### Outward shift of the neighbours and maximum shift of a host atom of point defects in crystals that contain nickel

Values for outward shift of the neighbours and maximum shift of a host atom of 10 point defects in crystals that contain nickel come from MACE-MPA-0 calculations run in MACE 0.3.16.

| crystal | crystal structure | defect | mean outward shift of neighbours (Å) | max. shift of a host atom (Å) |
|---|---|---|---|---|
| Ti2NiRuSi2 | R-3m | Si-on-Ni antisite, cell of 24 atoms | 0.1 | 0.117 |
| NiO | R-3m | O vacancy, cell of 27 atoms | 0.1 | 0.092 |
| Ni2SiO4 | spinel | Si vacancy, cell of 27 atoms | 0.3 | 0.347 |
| SrNi2As2 | I4/mmm | Ni-on-As antisite, +3% biaxial strain in the (001) plane, cell of 25 atoms | 0.2 | 0.339 |
| NbNi3 | Pmmn | Ni vacancy (site 1 of 2), cell of 31 atoms | 0.0 | 0.058 |
| Ni6Pt2Si3Ge | Pm | Si vacancy (site 2 of 3), cell of 23 atoms | 0.0 | 0.172 |
| Ni3Pd2PtSi3 | Amm2 | Pt-on-Si antisite (next to 6 Ni, 2 Pd and 1 Pt), cell of 36 atoms | 0.1 | 0.223 |
| Al6CoNi2Ru3 | P-3m1 | Ru vacancy (site 2 of 2), cell of 35 atoms | -0.1 | 0.079 |
| NiP3 | Im-3 | Ni vacancy, cell of 31 atoms | 0.0 | 0.054 |
| Al2CoNi3 | P4mm | Al-on-Ni antisite (site 1 of 3), cell of 24 atoms | 0.1 | 0.090 |

- Crystals with a larger outward shift of the neighbours mostly have a larger maximum shift of a host atom too.
- An exception: the Al-on-Ni antisite in Al2CoNi3 has a larger outward shift of the neighbours than the Si vacancy in Ni6Pt2Si3Ge (0.1 Å, 0.0 Å), and still its maximum shift of a host atom is smaller (0.090 Å, 0.172 Å).
- A further case is the Ni vacancy in NiP3, whose outward shift of the neighbours of 0.0 Å is larger than the -0.1 Å of the Ru vacancy in Al6CoNi2Ru3, even though its maximum shift of a host atom of 0.054 Å is smaller than the 0.079 Å of the Ru vacancy in Al6CoNi2Ru3.